Calculated values of formation energy, shear modulus and Debye temperature are given below for 11 crystals that contain sulfur. All were obtained with PET-OMat-S+D3(BJ) in UPET 0.3.1.

```
crystal            formation energy (eV/atom)  shear modulus (GPa)  elastic Debye temperature (K)
ZrHf3Si4S4 (I4mm)                     -1.3408               102.79                            484
AlInS3 (R3c)                          -0.8943                33.67                            357
Zn6TeS5 (P31m)                        -0.7673                29.15                            307
Sr2Al3InS8 (Pm)                       -1.4642                24.24                            319
SrAlInS4 (Ama2)                       -1.3655                22.91                            292
Ag2BiPS4 (C2/m)                       -0.1625                22.48                            236
Zn4Te2SeS (Pm)                        -0.5227                22.47                            236
BeCd5SeS5 (Cm)                        -0.6787                18.49                            230
ZnCd4HgSe5S (P1)                      -0.5172                15.40                            182
Cd6Te4SeS (P3)                        -0.4253                12.51                            158
Hg6TeS5 (P31m)                        -0.1672                11.70                            139
```

The highest formation energy in the table is found for Ag2BiPS4 (-0.1625 eV/atom), the lowest for Sr2Al3InS8 (-1.4642 eV/atom). A higher formation energy mostly goes with a lower Debye temperature. One departure from this is found for Ag2BiPS4 compared with ZnCd4HgSe5S. The formation energy is higher for Ag2BiPS4 (-0.1625 eV/atom against -0.5172 eV/atom), but the Debye temperature is higher (236 K against 182 K). Likewise, the tendency is not followed by ZrHf3Si4S4 and Sr2Al3InS8. A higher formation energy is found for ZrHf3Si4S4 than for Sr2Al3InS8 (-1.3408 eV/atom and -1.4642 eV/atom, respectively), while the Debye temperature of ZrHf3Si4S4, at 484 K, is higher than that of Sr2Al3InS8, at 319 K. Averaged over the 3 crystals that contain indium, the formation energy is -1.2413 eV/atom. For the remaining crystals the average is -0.5727 eV/atom. A similar formation energy does not imply a similar Debye temperature: ZrHf3Si4S4 and SrAlInS4, with -1.3408 eV/atom and -1.3655 eV/atom, have a Debye temperature of 484 K and 292 K, respectively.